# Lattice parameter a and band gap across crystals of space group R-3c that contain oxygen

Here are the lattice parameter a and band gap of 8 crystals of space group R-3c that contain oxygen, as obtained from LDA calculations with GPAW. Unlike the other columns, the mean atomic mass comes from the formula, not from the calculations.

| crystal | mean atomic mass (u) | a (Å) | band gap (eV) |
|---|---|---|---|
| YCoO3 | 39.2 | 5.29 | 0.24 |
| CaCO3 | 20.0 | 4.95 | 5.00 |
| GaBO3 | 25.7 | 4.57 | 4.25 |
| AlBiO3 | 56.8 | 5.32 | 2.52 |
| AlGaO3 | 28.9 | 4.95 | 2.84 |
| YAlO3 | 32.8 | 5.22 | 5.13 |
| YScO3 | 36.4 | 5.56 | 3.77 |
| Fe2O3 | 31.9 | 4.66 | 0.00 |

There is a tendency for the mean atomic mass to be higher where the lattice parameter a is larger. An exception to this is CaCO3 compared with Fe2O3. Its lattice parameter a is larger (4.95 Å against 4.66 Å), and still its mean atomic mass (20.0 u) is lower than that of Fe2O3 (31.9 u). Of all entries, YScO3 has the largest lattice parameter a (5.56 Å), while the lattice parameter a of GaBO3 is smallest (4.57 Å). A close match in lattice parameter a does not mean a close mean atomic mass. YCoO3 and AlBiO3 have 5.29 Å and 5.32 Å, but 39.2 u and 56.8 u.

LDA band gaps are usually smaller than measured values.